**Crystals of space group Amm2: mean nearest-neighbour distance and formation energy**

The table lists the mean nearest-neighbour distance and formation energy of 11 crystals of space group Amm2, calculated with rev-vdW-DF2 in VASP. The mean atomic mass follows directly from the formula and is not a calculated value.

| crystal | mean nearest-neighbour distance (Å) | formation energy (eV/atom) | mean atomic mass (u) |
|---|---|---|---|
| AgAu3O8 | 2.0026 | 0.095 | 69 |
| Te3Se4O5 | 2.0917 | -0.285 | 65 |
| CdSnTeS | 2.7535 | -0.357 | 98 |
| Cd2SeS | 2.6893 | -0.433 | 84 |
| Sn6Se5S | 2.7217 | -0.486 | 95 |
| Ti4Te3SeC2 | 2.3582 | -0.537 | 68 |
| Ti4TeSe3C2 | 2.3147 | -0.646 | 58 |
| ZnNiO4 | 1.9277 | -0.660 | 31 |
| FeCuO4 | 1.8759 | -0.695 | 31 |
| MgSn3O4 | 2.1134 | -1.699 | 56 |
| ReMoO6 | 1.8112 | -1.825 | 47 |

Where the mean atomic mass is higher, the formation energy tends to be higher as well. Compare Sn6Se5S and Te3Se4O5: Sn6Se5S has the higher mean atomic mass (95 u, 65 u), but the lower formation energy (-0.486 eV/atom, -0.285 eV/atom).